Maximum atomic spin moment and maximum gap near the Fermi level across silicon vacancies in crystals that contain nitrogen

These are calculated values, not measured ones: maximum atomic spin moment and maximum gap near the Fermi level for 6 silicon vacancies in crystals that contain nitrogen, computed with PBEsol using GPAW 26.7.0.

| crystal | crystal structure | defect | max. spin moment of an atom (μB) | max. gap near the Fermi level (eV) |
|---|---|---|---|---|
| Si2CN4 | Aea2 | Si vacancy, cell of 27 atoms | 0.299 | 3.75 |
| Si3N4 | I-43d | Si vacancy, cell of 27 atoms | 0.232 | 3.31 |
| Si5GeN8 | I-4 | Si vacancy (site 1 of 2), cell of 27 atoms | 0.254 | 2.99 |
| Si2GeN4 | Cc | Si vacancy (site 2 of 2), cell of 27 atoms | 0.244 | 2.37 |
| Si5CN8 | I-4 | Si vacancy (site 2 of 2), cell of 55 atoms | 0.203 | 1.53 |
| Si3Ge2SnN8 | Pm | Si vacancy (site 1 of 3), cell of 27 atoms | 0.171 | 1.28 |

There is a tendency for the maximum atomic spin moment to be larger where the maximum gap near the Fermi level is larger. Compare the Si vacancy in Si3N4 with the Si vacancy in Si5GeN8: at 3.31 eV against 2.99 eV, the maximum gap near the Fermi level of the Si vacancy in Si3N4 is larger, while its maximum atomic spin moment of 0.232 μB is smaller than the 0.254 μB of the Si vacancy in Si5GeN8.